Crystals of space group Pm-3m that contain carbon: maximum atomic spin moment, lattice parameter a, density of states near the Fermi level and formation energy

We calculate the maximum atomic spin moment, lattice parameter a, density of states near the Fermi level and formation energy of 6 crystals of space group Pm-3m that contain carbon with PBE in Quantum ESPRESSO 7.5, and the following table reports the results.

```
crystal,max. spin moment of an atom (μB),a (Å),DOS within 0.2 eV of the Fermi level (states/eV per atom),formation energy (eV/atom)
MgCo3C,0.390,3.77,0.7,-0.0641
ZnCo3C,0.387,3.73,0.8,-0.0115
LiNi3C,0.160,3.75,0.9,-0.0887
LiCo3C,0.721,3.72,1.0,0.0564
Fe4C,2.801,3.76,1.0,0.0832
Fe3HgC,2.098,3.93,1.1,0.1924
```

The maximum atomic spin moment spans a range from 0.160 μB for LiNi3C to 2.801 μB for Fe4C. On the whole, the formation energy grows with the maximum atomic spin moment, although the trend admits exceptions.

MgCo3C and ZnCo3C depart from the trend. With a maximum atomic spin moment of 0.390 μB, MgCo3C exceeds ZnCo3C (0.387 μB), yet the formation energy of MgCo3C, -0.0641 eV/atom, is lower than that of ZnCo3C, -0.0115 eV/atom. If we separate the 3 crystals that contain cobalt from the rest, their mean maximum atomic spin moment is 0.499 μB, against 1.686 μB for the remainder.